Calculated elastic constant C44, lattice parameter a, transverse speed of sound and elastic constant C11 for crystals of space group R-3c that contain aluminium

Here are 7 crystals of space group R-3c that contain aluminium with their elastic constant C44, lattice parameter a, transverse speed of sound and elastic constant C11. These values come from PET-OMAD-S calculations run in UPET 0.3.1.

```
crystal	C44 (GPa)	a (Å)	transverse speed of sound (km/s)	C11 (GPa)
AlBO3	101.2	4.4776	6.09	493.19
Al2O3	144.0	4.7764	6.22	458.59
NbAl5	98.3	4.9802	4.54	181.31
Al2S3	49.2	6.0286	4.27	176.19
Al2Se3	35.5	6.3984	2.90	139.34
AlF3	65.6	4.9752	4.31	103.42
AlCl3	41.3	5.9093	3.50	74.22
```

The highest elastic constant C44 in the table belongs to Al2O3 (144.0 GPa). The lowest belongs to Al2Se3 (35.5 GPa). Ranking by transverse speed of sound or by elastic constant C44 gives the same sequence, without a single swap.